## Maximum zone-centre phonon frequency without LO shift, density and volume per atom of crystals that contain manganese

The values in this table are maximum zone-centre phonon frequency without LO shift, density and volume per atom for 9 crystals that contain manganese, calculated in MACE at the MACE-MPA-0 level. The mean atomic mass is listed for reference. It is fixed by the formula rather than computed.

```
crystal,structure,mean atomic mass (u),"max. phonon at Γ, no LO shift (cm⁻¹)",density (g/cm³),volume per atom (Å³)
Mn3NiTe4,C2/m,91.7,152,6.9,22.0
MnCo3,P-6m2,57.9,188,9.0,10.7
MnGaFeBi,Pmn2_1,97.4,224,9.3,17.4
Mn2GaCdNi4,R-3m,65.8,226,8.3,13.1
MnFe2Ni,P4/mmm,56.3,264,8.4,11.2
Ti2MnCo,P4/mmm,52.4,318,6.7,13.0
RbK2Mn2F7,I4/mmm,33.9,381,3.3,17.1
MnCo4W3P4,Pm,80.5,410,11.4,11.8
MnFeB2,I-4m2,33.1,781,7.1,7.7
```

At the top end of the maximum zone-centre phonon frequency without LO shift column sits MnFeB2 with 781 cm⁻¹. At the bottom end sits Mn3NiTe4 with 152 cm⁻¹. On the whole, the maximum zone-centre phonon frequency without LO shift goes down as the mean atomic mass goes up: where the mean atomic mass is higher, the maximum zone-centre phonon frequency without LO shift is usually lower. The trend does not hold everywhere. MnCo4W3P4 has a higher mean atomic mass than MnFe2Ni (80.5 u vs. 56.3 u), and still its maximum zone-centre phonon frequency without LO shift (410 cm⁻¹) is higher than that of MnFe2Ni (264 cm⁻¹). If you take only the 3 crystals that contain nickel, their mean maximum zone-centre phonon frequency without LO shift is 214 cm⁻¹. For the others it is 384 cm⁻¹.